# Crystals of space group F222: lattice parameter b, lattice parameter c and minimum optical phonon frequency

The calculations used PBEsol as implemented in the unnamed code. They were carried out for 11 crystals of space group F222. The table gives the resulting lattice parameter b, lattice parameter c and minimum optical phonon frequency.

```
crystal      b (Å)  c (Å)  min. optical phonon at Γ (cm⁻¹)
HfTiSi2Ge2  8.5126  8.828                              104
WSiGe       8.0726  9.019                              113
ZrTiSi2Ge2  8.5640  8.841                              114
MoSiGe      8.1771  8.827                              114
TiNbSi2Ge2  8.4287  8.670                              127
TiVSi2Ge2   8.2262  8.531                              127
ScVSi4      8.2308  8.563                              158
HfTiSi4     8.3759  8.683                              160
TiWSi4      8.1939  8.525                              183
TiNbSi4     8.2579  8.567                              183
TiVSi4      8.0387  8.400                              187
```

The minimum optical phonon frequency ranges from 104 cm⁻¹ for HfTiSi2Ge2 to 187 cm⁻¹ for TiVSi4. The table shows a tendency. A higher minimum optical phonon frequency usually comes with a smaller lattice parameter c. HfTiSi4 and TiVSi2Ge2 go against this tendency. HfTiSi4 has the higher minimum optical phonon frequency, 160 cm⁻¹ against 127 cm⁻¹. Yet its lattice parameter c is larger, 8.683 Å against 8.531 Å. Taken together, the 6 crystals that contain germanium average 116 cm⁻¹ in minimum optical phonon frequency. The remaining crystals average 174 cm⁻¹.